**Computed density of states near the Fermi level, work function and surface energy for films that contain carbon**

Listed below are density of states near the Fermi level, work function and surface energy of 10 films that contain carbon. Every value was calculated with PBEsol using ABINIT.

<table>
<tr><th>crystal</th><th>crystal structure</th><th>film</th><th>DOS within 0.2 eV of the Fermi level (states/eV per atom)</th><th>work function (eV)</th><th>surface energy (J/m²)</th></tr>
<tr><td>TiC(001)</td><td>rock salt</td><td>10.7 Å</td><td>0.163</td><td>4.70</td><td>1.9</td></tr>
<tr><td>Hf2TiC3(010)</td><td>Immm</td><td>6.8 Å</td><td>0.169</td><td>4.18</td><td>1.9</td></tr>
<tr><td>ZrC(001)</td><td>rock salt</td><td>11.7 Å</td><td>0.176</td><td>4.17</td><td>1.8</td></tr>
<tr><td>ZrTiC2(010)</td><td>Pmmn</td><td>6.8 Å</td><td>0.190</td><td>4.17</td><td>1.8</td></tr>
<tr><td>WSiC2(11-20)</td><td>P3m1</td><td>7.7 Å</td><td>0.349</td><td>4.64</td><td>2.2</td></tr>
<tr><td>SiC(10-10)</td><td>NiAs type</td><td>12.4 Å</td><td>0.354</td><td>6.00</td><td>3.3</td></tr>
<tr><td>TaC(001)</td><td>rock salt</td><td>4.4 Å</td><td>0.368</td><td>3.42</td><td>2.0</td></tr>
<tr><td>K2Sn2TeC(11-20)</td><td>P3m1</td><td>3.8 Å</td><td>0.657</td><td>3.02</td><td>0.2</td></tr>
<tr><td>V2C(10-10)</td><td>CdI2 type</td><td>12.4 Å</td><td>0.778</td><td>3.31</td><td>3.6</td></tr>
<tr><td>Ti2SiC(100)</td><td>Imm2</td><td>8.8 Å</td><td>0.905</td><td>4.14</td><td>2.3</td></tr>
</table>

Crystals with a higher density of states near the Fermi level mostly have a smaller work function, though not without exceptions. Compare SiC(10-10) with Hf2TiC3(010): SiC(10-10) has the higher density of states near the Fermi level, 0.354 states/eV per atom against 0.169 states/eV per atom, and still its work function (6.00 eV) is larger than that of Hf2TiC3(010) (4.18 eV). The 3 crystals that contain silicon have a mean work function of 4.93 eV, the others one of 3.85 eV. The density of states near the Fermi level hardly separates WSiC2(11-20) (0.349 states/eV per atom) from SiC(10-10) (0.354 states/eV per atom). Their work function, however, does: 4.64 eV for WSiC2(11-20) and 6.00 eV for SiC(10-10). The work function is largest for SiC(10-10) (6.00 eV) and smallest for K2Sn2TeC(11-20) (3.02 eV).